**Calculated distance to the site's neighbours, change in volume per atom and maximum gap near the Fermi level for point defects in crystals that contain selenium**

Calculations with r2SCAN+rVV10 in the unnamed code gave the distance to the site's neighbours, change in volume per atom and maximum gap near the Fermi level of the 12 point defects in crystals that contain selenium listed here.

| crystal | crystal structure | defect | mean distance to neighbours (Å) | change in volume (%) | max. gap near the Fermi level (eV) |
|---|---|---|---|---|---|
| ThSeO | P4/nmm | Te-doped, cell of 24 atoms | 3.316 | 1.9 | 1.062 |
| GaTlSeS | P-6m2 | 12.5% Pb | 2.943 | 2.2 | 0.317 |
| Ge7SnSe8 | Cm | Bi-doped, cell of 32 atoms | 2.780 | 0.8 | 0.726 |
| InSe | R3m | 7.14% Pd | 2.656 | -4.6 | 1.099 |
| Cu2ZnSnSe4 | I-42m | Cd-doped, cell of 32 atoms | 2.619 | 2.9 | 0.289 |
| HgSe | P3_221 | Mg-doped, cell of 24 atoms | 2.576 | -1.2 | 1.006 |
| Zn2Cd2SeS3 | R3m | In-doped, cell of 32 atoms | 2.550 | 1.1 | 1.299 |
| W2Se3S | Cm | 25% Nb | 2.548 | 0.6 | 0.965 |
| Se | P3_121 | 11.1% Ge | 2.510 | -8.4 | 0.261 |
| GeSe | Pnma | Fe-doped, cell of 32 atoms | 2.399 | 0.1 | 0.865 |
| Ga3Se2S | P3m1 | As-doped, cell of 36 atoms | 2.379 | -0.8 | 0.820 |
| Bi2SeO2 | I4/mmm | Co-doped, cell of 25 atoms | 1.838 | -1.2 | 0.702 |

The largest maximum gap near the Fermi level was calculated for In-doped Zn2Cd2SeS3, at 1.299 eV, and the smallest maximum gap near the Fermi level for Se with 11.1% Ge, at 0.261 eV. No clear relation between the maximum gap near the Fermi level and the distance to the site's neighbours appeared in this table.